Using VASP 6.6.1 with PBEsol, I calculated the defect formation energy, outward shift of the neighbours and maximum shift of a host atom of 9 arsenic vacancies, as listed below.

| crystal | crystal structure | defect | defect formation energy (eV) | mean outward shift of neighbours (Å) | max. shift of a host atom (Å) |
|---|---|---|---|---|---|
| B2SbAs | R3m | As vacancy, cell of 27 atoms | 5.64 | 0.19 | 0.28 |
| Al4SbAs2P | I-4 | As vacancy (site 2 of 2), cell of 31 atoms | 3.62 | −0.24 | 0.30 |
| Hf3Ru3BiAs2 | P3 | As vacancy (next to 6 Hf and 3 Ru), cell of 26 atoms | 2.98 | −0.19 | 0.42 |
| GaIn2SbAs2 | P3m1 | As vacancy (next to 1 Ga and 3 In), cell of 23 atoms | 2.17 | −0.30 | 0.44 |
| GaIn4As5 | R3m | As vacancy (site 2 of 5), cell of 29 atoms | 2.18 | −0.35 | 0.45 |
| Ga2AsN | R3m | As vacancy, cell of 27 atoms | 0.08 | −0.21 | 0.47 |
| Ga4In4SbAs7 | Amm2 | As vacancy (site 3 of 5), cell of 31 atoms | 2.56 | −0.23 | 0.51 |
| In3SbAs2 | P3m1 | As vacancy (site 2 of 4), cell of 35 atoms | 2.41 | −0.33 | 0.61 |
| Al2SbAs | R3m | As vacancy, cell of 27 atoms | 3.68 | −0.37 | 1.15 |

- The smallest maximum shift of a host atom belonged to the As vacancy in B2SbAs (0.28 Å) and the largest maximum shift of a host atom to the As vacancy in Al2SbAs (1.15 Å).
- Crystals with a larger outward shift of the neighbours mostly had a smaller maximum shift of a host atom.
- This did not hold for the As vacancy in Ga2AsN compared with the As vacancy in Al4SbAs2P. With a larger outward shift of the neighbours of −0.21 Å against −0.24 Å, the As vacancy in Ga2AsN still had a larger maximum shift of a host atom, 0.47 Å against 0.30 Å.

For the defect energies, the defects were neutral and atoms were exchanged with the pure elements.